The table below gives the formation energy and reflectance at 589 nm of 9 crystals of two elements, calculated with HSE06 in VASP. Mean atomic masses are included for reference. They are fixed by the composition and do not come from the calculations.

| crystal | structure | formation energy (eV/atom) | mean atomic mass (u) | reflectance at 589 nm (%) |
|---|---|---|---|---|
| PbTe | NiAs type | -0.432 | 167.4 | 52.30 |
| MgAs4 | P2_1/c | -0.311 | 64.8 | 34.19 |
| MgP4 | P2_1/c | -0.380 | 29.6 | 27.64 |
| In2S3 | Cc | -0.650 | 65.2 | 16.48 |
| ZnS | P6_3mc | -0.942 | 48.7 | 15.45 |
| BeS | P4_2/mnm | -1.121 | 20.5 | 14.46 |
| SiN2 | Pa-3 | -0.632 | 18.7 | 13.68 |
| BeO | P4_2/mnm | -2.891 | 12.5 | 5.70 |
| SiO2 | P3_221 | -2.972 | 20.0 | 3.72 |

The reflectance at 589 nm ranges from 3.72 % for SiO2 up to 52.30 % for PbTe. There is a general tendency for the mean atomic mass to be higher where the reflectance at 589 nm is higher, although the pattern is not strict. One departure from the trend involves MgAs4 and In2S3. The reflectance at 589 nm is 34.19 % for MgAs4 and 16.48 % for In2S3, whereas the mean atomic mass is 64.8 u and 65.2 u respectively, so the mean atomic mass of MgAs4 is lower despite its higher reflectance at 589 nm.